A table of minimum direct gaps for crystals of space group R3m

Using SIESTA with PBEsol+D3, I calculated the minimum direct gaps of 13 crystals of space group R3m, and these are the values. Before these calculations, the structures were relaxed with PBE. The mean atomic mass is not a calculated result but follows from the formula.

```
crystal      mean atomic mass (u)  minimum direct gap (eV)
Mg4Zn3O7                    28.95                     2.26
MgGa2O4                     32.54                     2.23
MgZn4SeS4                   49.30                     1.78
MgZnO2                      30.42                     1.51
Mg5Te2S3                    47.29                     1.31
Al3Ga2As2P3                 46.32                     1.26
InAlN2                      42.45                     0.85
MgCd4Se5                    86.88                     0.73
AlInAsP                     61.92                     0.71
Zn4Te3Se                    90.41                     0.71
Ga4As3P                     66.83                     0.47
Zn5Te2S3                    67.83                     0.35
GaAlSb2                     85.06                     0.20
```

The largest minimum direct gap I found is that of Mg4Zn3O7 (2.26 eV). The smallest minimum direct gap is that of GaAlSb2 (0.20 eV). Broadly, the minimum direct gap falls as the mean atomic mass rises across the table, though not in every case. MgZn4SeS4 and InAlN2 go against this. MgZn4SeS4 has the higher mean atomic mass of the two (49.30 u against 42.45 u), but its minimum direct gap of 1.78 eV is larger than the 0.85 eV of InAlN2. For the 3 crystals that contain oxygen, the minimum direct gap averages 2.00 eV, while the others average 0.84 eV.